So what we're looking at is distance to the site's neighbours and change in volume per atom for 9 point defects in crystals that contain magnesium, all calculated with PBE in VASP 6.6.1.

```
crystal     crystal structure                                                                defect  mean distance to neighbours (Å)  change in volume (%)
MgO2                     Pa-3                                                              12.5% Cl                            2.207                  13.8
SrMg2N2                 P-3m1                                                                25% Sb                            2.637                  13.7
MgCuAs                 P4/nmm                                            Pt-doped, cell of 24 atoms                            2.773                   0.9
MgZn2             cubic Laves                                            Ag-doped, cell of 24 atoms                            2.670                   0.8
Mg2Cd4SeS5               P3m1                                            Ag-doped, cell of 36 atoms                            2.595                   0.2
MgSnAs2                 I-42d                                                              12.5% Ga                            2.541                   0.0
Mg2Pb            antifluorite                                                              6.25% Al                            2.858                  -0.8
MgTe                   Cmc2_1  P-doped, +1.5% biaxial strain in the (10-10) plane, cell of 32 atoms                            2.549                  -1.9
MgZnTe2                 P-4m2                                             P-doped, cell of 32 atoms                            2.423                  -2.2
```

The change in volume per atom spans from -2.2 % for P-doped MgZnTe2 up to 13.8 % for MgO2 with 12.5% Cl. If you try to match change in volume per atom against distance to the site's neighbours, nothing systematic comes out here.